Results for crystals of space group Cmcm: volumes per atom

The volumes per atom of 15 crystals of space group Cmcm were computed at the PET-OMat-S level with UPET 0.3.1. The table below collects the results. The mean atomic mass followed from the formula and was not part of the calculated results.

| crystal | mean atomic mass (u) | volume per atom (Å³) |
|---|---|---|
| ZrPt | 143 | 19.30 |
| AuPd2 | 137 | 16.15 |
| InI | 121 | 39.06 |
| Zr3Te2Se | 101 | 22.87 |
| BaSi | 83 | 31.97 |
| CsCuO | 71 | 26.83 |
| LaFe2AsN | 68 | 14.71 |
| TiGe2 | 64 | 16.39 |
| LaMnSi2 | 63 | 18.56 |
| MgZn2 | 52 | 16.96 |
| Y3TaO7 | 51 | 13.42 |
| V3GeN | 48 | 11.98 |
| Fe3B | 45 | 9.72 |
| MgCdHF3 | 32 | 13.09 |
| MgVO3 | 25 | 14.51 |

As a tendency, the volume per atom was larger for crystals with a higher mean atomic mass. AuPd2 was an exception when compared with CsCuO. Its mean atomic mass was higher, 137 u against 71 u, and yet its volume per atom was smaller, 16.15 Å³ against 26.83 Å³. A further case was recorded for ZrPt and BaSi: although the mean atomic mass of ZrPt (143 u) was higher than that of BaSi (83 u), the volume per atom of ZrPt (19.30 Å³) was smaller than that of BaSi (31.97 Å³). The largest volume per atom was found for InI, at 39.06 Å³. The smallest volume per atom belonged to Fe3B, at 9.72 Å³.